Calculated density of states near the Fermi level, work function and mean nearest-neighbour distance for films that contain silicon

We calculated density of states near the Fermi level, work function and mean nearest-neighbour distance for 6 films that contain silicon. The runs used LDA in CP2K 2026.2. Results are in the table.

| crystal | crystal structure | film | DOS within 0.2 eV of the Fermi level (states/eV per atom) | work function (eV) | mean nearest-neighbour distance (Å) |
|---|---|---|---|---|---|
| Si2Ge2SnC(010) | Imm2 | 7.7 Å | 0.40 | 5.1 | 2.206 |
| AlNi3Si2(100) | – | 8 Å, Al at the surface | 0.48 | 4.2 | 2.256 |
| ZrTiSi2(010) | P2_1/m | 5.6 Å | 0.52 | 4.2 | 2.467 |
| TiSi2(001) | Fddd | 10.7 Å | 0.54 | 3.9 | 2.486 |
| TiMoSi4(110) | F222 | 4.0 Å | 0.63 | 4.6 | 2.516 |
| VSi2(0001) | P6_222 | 4.2 Å | 0.76 | 4.7 | 2.414 |

The mean nearest-neighbour distance ranges from 2.206 Å for Si2Ge2SnC(010) to 2.516 Å for TiMoSi4(110). The trend is positive. Crystals whose density of states near the Fermi level is higher usually show a larger mean nearest-neighbour distance. The trend fails for VSi2(0001) and TiSi2(001). Of the two, VSi2(0001) has the higher density of states near the Fermi level, at 0.76 states/eV per atom against 0.54 states/eV per atom. Yet its mean nearest-neighbour distance of 2.414 Å is smaller than the 2.486 Å of TiSi2(001).